## Maximum zone-centre phonon frequency without LO shift and volume per atom across a set of crystals of four elements

We calculated the maximum zone-centre phonon frequency without LO shift and volume per atom of 10 crystals of four elements with PET-MAD-S 1.6, using UPET. The results are shown in the table below.

| crystal | max. phonon at Γ, no LO shift (cm⁻¹) | volume per atom (Å³) |
|---|---|---|
| Ti2NbWO8 (Imm2) | 714 | 11.00 |
| Zr2HfTi2N5 (I4/mmm) | 592 | 11.15 |
| PdPt7Si7Ge (Pm) | 381 | 15.27 |
| Li4Cd2CS2 (P4/mmm) | 490 | 15.59 |
| Zr2NbV2Re (C2/m) | 280 | 17.79 |
| LuCuHgAs2 (P3m1) | 202 | 21.86 |
| AlIn3As3N (P3m1) | 706 | 23.42 |
| Hg6TeSe2S3 (P3m1) | 263 | 28.80 |
| ZrCdCu2Te4 (Aem2) | 225 | 30.28 |
| K2SnPbCl6 (P4/mmm) | 252 | 34.83 |

The maximum zone-centre phonon frequency without LO shift spans a range from 202 cm⁻¹ for LuCuHgAs2 up to 714 cm⁻¹ for Ti2NbWO8. These are the lowest and highest values in the table. In this table, a larger volume per atom mostly comes with a lower maximum zone-centre phonon frequency without LO shift. We should read this as a tendency, since not every pair of crystals follows it. One exception is given by AlIn3As3N and PdPt7Si7Ge, with values of volume per atom of 23.42 Å³ and 15.27 Å³ and values of maximum zone-centre phonon frequency without LO shift of 706 cm⁻¹ and 381 cm⁻¹. Here the crystal with the larger volume per atom, AlIn3As3N, has the higher maximum zone-centre phonon frequency without LO shift.